**Crystals that contain tellurium compared by static permittivity, minimum direct gap and electronic permittivity**

For this exercise we calculated the static permittivity, minimum direct gap and electronic permittivity of 8 crystals that contain tellurium with PBE, using VASP 6.6.1, and collected the results in the table.

```
crystal,static relative permittivity,minimum direct gap (eV),electronic relative permittivity
K8Te3Se (Pm-3m),6,2.1,3.446
Mg2ZnCdTe4 (Pm),10,1.4,6.882
MgZnTe2 (Pmc2_1),10,1.5,6.914
MgZnTe2 (P-4m2),10,1.5,7.072
BaTe (rock salt),13,2.0,5.913
Li2GeTeO6 (R3),16,1.9,4.641
Ba2CaTeO6 (I4/m),20,3.1,3.943
Li2ZrTeO6 (R3),23,3.2,4.362
```

Crystals with a higher electronic permittivity mostly have a smaller minimum direct gap, although this is a tendency rather than a strict rule. The tendency does not hold for Li2ZrTeO6 and K8Te3Se. The electronic permittivity of Li2ZrTeO6 is higher, 4.362 against 3.446, but its minimum direct gap, 3.2 eV, is larger than that of K8Te3Se, 2.1 eV. Averaged over the 3 crystals that contain oxygen, the minimum direct gap is 2.7 eV. For the remaining crystals the average is 1.7 eV. The minimum direct gap is largest for Li2ZrTeO6, at 3.2 eV, and smallest for Mg2ZnCdTe4, at 1.4 eV.

A calculation like this cannot show that a crystal can be made, and some of the crystals listed have so far existed only on paper.